Below are 12 crystals of space group Imm2. Their band gaps come from calculations with GLLB-SC, run in GPAW 26.7.0. Before these calculations, each structure had been relaxed with PBEsol. The mean atomic mass is not a calculated result. It follows directly from the formula of each crystal.

| crystal | band gap (eV) | mean atomic mass (u) |
|---|---|---|
| TiGeO4 | 6.048 | 30.75 |
| ZrAl2PbO6 | 4.317 | 44.84 |
| Al2InP3 | 2.682 | 43.62 |
| ZnCd2S3 | 2.629 | 64.40 |
| ZnCd2SeS2 | 2.305 | 72.22 |
| Zn5Te4Se | 1.896 | 91.63 |
| Cd2HgS3 | 1.498 | 86.93 |
| MgPb2TeSe2 | 1.412 | 120.71 |
| SiC3 | 1.052 | 16.03 |
| Sc2GeTe2Se2 | 0.957 | 82.24 |
| AlB2P3 | 0.889 | 23.59 |
| Si7Ge3 | 0.805 | 41.45 |

Put the mean atomic mass column next to the band gap column and no pattern appears. In this set there is no clear link between them. Of all the crystals here, TiGeO4 has the largest band gap, with 6.048 eV. The smallest band gap is found for Si7Ge3, with 0.805 eV.